### Volumes per atom in a set of crystals of three elements

Using PET-MAD-S 1.6 in UPET 0.3.1, the volumes per atom were calculated for 13 crystals of three elements, and these values make up the table below. The mean atomic mass in the table is not a result of the calculations, since it follows directly from the chemical formula.

```json
[
  {"crystal": "VPdPt", "structure": "Pmmm", "volume per atom (Å³)": 14.238, "mean atomic mass (u)": 117.5},
  {"crystal": "Zn3HgTe4", "structure": "P3m1", "volume per atom (Å³)": 30.185, "mean atomic mass (u)": 113.4},
  {"crystal": "MgAuPd2", "structure": "P4_2/mmc", "volume per atom (Å³)": 16.021, "mean atomic mass (u)": 108.5},
  {"crystal": "Ga2SbAs", "structure": "Pmn2_1", "volume per atom (Å³)": 25.713, "mean atomic mass (u)": 84.0},
  {"crystal": "Hf3TiC4", "structure": "P4/mmm", "volume per atom (Å³)": 11.990, "mean atomic mass (u)": 78.9},
  {"crystal": "ZrRuSi", "structure": "Pnma", "volume per atom (Å³)": 16.081, "mean atomic mass (u)": 73.5},
  {"crystal": "GaInO2", "structure": "P6_3/mmc", "volume per atom (Å³)": 12.668, "mean atomic mass (u)": 54.1},
  {"crystal": "AlIn2N3", "structure": "P-3m1", "volume per atom (Å³)": 11.121, "mean atomic mass (u)": 49.8},
  {"crystal": "LiWO3", "structure": "R-3c", "volume per atom (Å³)": 10.319, "mean atomic mass (u)": 47.8},
  {"crystal": "TaVO5", "structure": "Cmcm", "volume per atom (Å³)": 15.960, "mean atomic mass (u)": 44.6},
  {"crystal": "Sc3InN4", "structure": "C2/m", "volume per atom (Å³)": 11.650, "mean atomic mass (u)": 38.2},
  {"crystal": "AlGaO3", "structure": "R3c", "volume per atom (Å³)": 9.058, "mean atomic mass (u)": 28.9},
  {"crystal": "Si5GeC6", "structure": "P3m1", "volume per atom (Å³)": 10.617, "mean atomic mass (u)": 23.8}
]
```

There is a tendency in the table for a higher mean atomic mass to go together with a larger volume per atom, even if not every crystal fits it. An example that breaks the trend is VPdPt, whose mean atomic mass of 117.5 u is higher than the 84.0 u of Ga2SbAs, but whose volume per atom of 14.238 Å³ is smaller than the 25.713 Å³ of Ga2SbAs. Of all the crystals in the table, Zn3HgTe4 has the largest volume per atom at 30.185 Å³, while AlGaO3 has the smallest volume per atom at 9.058 Å³.